Here we have 8 crystals of four elements, and the table gives their density of states near the Fermi level and mean nearest-neighbour distance as we calculate them with RPBE in Quantum ESPRESSO 7.5. The mean atomic mass in the table doesn't come from the calculations. We get it straight from the formula.

\begin{tabular}{lrrrr}
\hline
crystal & structure & DOS within 0.2 eV of the Fermi level (states/eV per atom) & mean nearest-neighbour distance (Å) & mean atomic mass (u) \\
\hline
TiNbAl5Co & P4/mmm & 0.679 & 2.696 & 41.8 \\
TiAl5CoMo & P4/mmm & 0.735 & 2.663 & 42.2 \\
TiTaAl5Co & P4/mmm & 0.615 & 2.701 & 52.8 \\
TiAl5CoW & P4/mmm & 0.708 & 2.669 & 53.2 \\
LaFePtSi2 & I-4m2 & 0.605 & 2.573 & 89.2 \\
TiVMnRu & P4mm & 0.299 & 2.570 & 63.7 \\
LaFePtSn2 & I-4m2 & 0.901 & 2.849 & 125.5 \\
HfTi2CN2 & P3m1 & 0.376 & 2.183 & 52.4 \\
\hline
\end{tabular}

The density of states near the Fermi level runs from 0.299 states/eV per atom for TiVMnRu up to 0.901 states/eV per atom for LaFePtSn2. If we compare any two crystals, the one with the larger mean nearest-neighbour distance most often has the higher density of states near the Fermi level as well. TiTaAl5Co breaks this: its mean nearest-neighbour distance is 2.701 Å against 2.663 Å for TiAl5CoMo, so it has the larger mean nearest-neighbour distance, yet its density of states near the Fermi level of 0.615 states/eV per atom is lower than the 0.735 states/eV per atom of TiAl5CoMo. Compare LaFePtSi2 and TiVMnRu. Their mean nearest-neighbour distance is nearly equal (2.573 Å and 2.570 Å), while their density of states near the Fermi level is clearly apart (0.605 states/eV per atom and 0.299 states/eV per atom).